This table holds calculated band gap, effective hole mass and effective electron mass for 6 crystals that contain caesium. The calculations used PBE as implemented in Elk.

| crystal | structure | band gap (eV) | hole mass (mₑ) | electron mass (mₑ) |
|---|---|---|---|---|
| CsRbSn2Br6 | P4/mmm | 0.595 | 0.1 | 0.1 |
| CsPbCl2F | Cmmm | 2.422 | 0.3 | 0.3 |
| CsNaI2 | P-3m1 | 3.542 | 1.1 | 0.3 |
| CsI | CsCl type | 3.687 | 1.1 | 0.3 |
| CsKI2 | P-3m1 | 3.773 | 1.2 | 0.4 |
| Cs2IF | R-3m | 3.586 | 1.5 | 0.4 |

- Range of the band gap: from 0.595 eV for CsRbSn2Br6 to 3.773 eV for CsKI2.
- In most cases, the effective hole mass is larger where the band gap is larger.
- Compare CsI and Cs2IF: band gap 3.687 eV against 3.586 eV, effective hole mass 1.1 mₑ against 1.5 mₑ. Despite the larger band gap, CsI has the smaller effective hole mass.